**Sheets that contain tellurium and their mean nearest-neighbour distance, energy above the bulk and minimum direct gap**

The table below lists mean nearest-neighbour distance, energy above the bulk and minimum direct gap for 9 sheets that contain tellurium, all calculated at the LDA level with VASP.

```
crystal             form  mean nearest-neighbour distance (Å)  energy above the bulk (J/m²)  minimum direct gap (eV)
Ga2TeSe         2 layers                                2.474                         0.172                     0.88
WTeSe       single layer                                2.582                         0.228                     1.53
ZnPbTe2         2 layers                                2.714                         0.192                     1.23
InTe            3 layers                                2.779                         0.167                     0.83
CdPbTe2         3 layers                                2.839                         0.246                     0.79
GeSb2Te3Se  single layer                                2.881                         0.393                     0.45
BiSbTe2Se       2 layers                                2.991                         0.296                     0.43
Sb2Te3          2 layers                                3.008                         0.334                     0.37
PbBi2Te4        2 layers                                3.098                         0.305                     0.49
```

Where the mean nearest-neighbour distance is larger, the minimum direct gap is usually smaller. The trend does not hold for PbBi2Te4 and BiSbTe2Se. Although PbBi2Te4 has the larger mean nearest-neighbour distance (3.098 Å against 2.991 Å), its minimum direct gap is larger: 0.49 eV against 0.43 eV. Among these crystals, PbBi2Te4 has the largest mean nearest-neighbour distance (3.098 Å) and Ga2TeSe the smallest (2.474 Å).